### Results for crystals that contain calcium: formation energy, mean nearest-neighbour distance, minimum optical phonon frequency and longitudinal speed of sound

Calculated values of formation energy, mean nearest-neighbour distance, minimum optical phonon frequency and longitudinal speed of sound are given below for 8 crystals that contain calcium. All calculations were performed with PET-MAD-S 1.6 in UPET.

```
crystal     structure  formation energy (eV/atom)  mean nearest-neighbour distance (Å)  min. optical phonon at Γ (cm⁻¹)  longitudinal speed of sound (km/s)
SrCaBi           Imm2                       -0.92                               3.3542                             46.9                               3.366
BaCa2Sb2        P-3m1                       -1.30                               3.2441                             74.0                               3.783
CaLiMg2        P4/mmm                       -0.05                               3.1321                            142.9                               5.399
Ca2InAg          Amm2                       -0.41                               3.0830                             83.7                               3.630
Ca3Ag3AsP2        P-6                       -0.88                               2.7789                             71.3                               4.809
CaGa2GeTe      P6_3mc                       -0.54                               2.6676                             35.2                               4.189
BaCa2F6          Immm                       -4.20                               2.4033                            110.4                               5.408
SrCa2F6        I4/mmm                       -4.26                               2.3926                            105.3                               6.122
```

The longitudinal speed of sound ranges from 3.366 km/s for SrCaBi to 6.122 km/s for SrCa2F6. Crystals with a larger mean nearest-neighbour distance mostly have a lower longitudinal speed of sound. One exception is given by CaLiMg2 and CaGa2GeTe, with values of mean nearest-neighbour distance of 3.1321 Å and 2.6676 Å and values of longitudinal speed of sound of 5.399 km/s and 4.189 km/s. Here the crystal with the larger mean nearest-neighbour distance, CaLiMg2, has the higher longitudinal speed of sound.